The table holds 7 sheets that contain selenium with their mean nearest-neighbour distance, energy above the bulk and layer spacing, all calculated with r2SCAN+D4 using the unnamed code.

```
crystal       form  mean nearest-neighbour distance (Å)  energy above the bulk (J/m²)  layer spacing (Å)
Bi4SeS5   3 layers                               2.7784                          0.24             9.5302
In2TeSe   2 layers                               2.7427                          0.21             8.7209
In2SeS    3 layers                               2.5844                          0.21             8.3644
GaSe      3 layers                               2.4443                          0.24             8.0737
MgSbSe3   3 layers                               2.5461                          0.25             6.9190
AlIn3Se4  4 layers                               2.5429                          0.31             4.8858
InSe      2 layers                               2.6604                          0.34             4.8693
```

Of all rows, Bi4SeS5 shows the largest layer spacing, at 9.5302 Å. The smallest layer spacing belongs to InSe, at 4.8693 Å. The energy above the bulk and the layer spacing tend to move in opposite directions in this table, although a few rows break the pattern. Compare Bi4SeS5 and In2SeS. The energy above the bulk of Bi4SeS5 is higher (0.24 J/m² against 0.21 J/m²), and still its layer spacing is larger (9.5302 Å against 8.3644 Å).